Density of states near the Fermi level, mean nearest-neighbour distance and formation energy for a set of crystals that contain calcium

Calculations with PBE in VASP 6.6.1 gave the density of states near the Fermi level, mean nearest-neighbour distance and formation energy of 11 crystals that contain calcium, which are collected in this table.

| crystal | structure | DOS within 0.2 eV of the Fermi level (states/eV per atom) | mean nearest-neighbour distance (Å) | formation energy (eV/atom) |
|---|---|---|---|---|
| SrCaRe2Bi4 | P4mm | 0.76 | 3.0168 | 0.1000 |
| CaTiBePb2 | P4/nmm | 0.54 | 2.7888 | 0.0303 |
| CaZrSi2Pb2 | Imm2 | 0.59 | 2.8498 | −0.0545 |
| CaLi4CdGe2 | R-3m | 0.24 | 2.7334 | −0.3241 |
| CaZrSi2As2 | Imm2 | 0.49 | 2.6044 | −0.3261 |
| CaIrSi3 | I4mm | 0.38 | 2.5230 | −0.6260 |
| CaCuTeO | Pmmm | 0.47 | 2.3936 | −0.7173 |
| Ca2Zr2Se5S | Amm2 | 0.12 | 2.6813 | −1.3732 |
| Ca2GaAuO4 | P4/mmm | 0.15 | 2.2091 | −1.6811 |
| CaZrRu2O6 | R32 | 0.52 | 2.0494 | −1.8754 |
| Ca2NbFeO6 | Pmm2 | 0.21 | 2.0234 | −2.4866 |

The largest mean nearest-neighbour distance in the table, 3.0168 Å, was found for SrCaRe2Bi4. The smallest, 2.0234 Å, was found for Ca2NbFeO6. Where the formation energy was higher, the mean nearest-neighbour distance was usually larger too. CaIrSi3 and Ca2Zr2Se5S went against this. With a formation energy of −0.6260 eV/atom, CaIrSi3 exceeded Ca2Zr2Se5S, at −1.3732 eV/atom, yet the mean nearest-neighbour distance of CaIrSi3 was 2.5230 Å and thus smaller than the 2.6813 Å of Ca2Zr2Se5S.

Not all of the crystals here are known to be makeable. Calculations of this kind did not decide this, and some exist only on paper.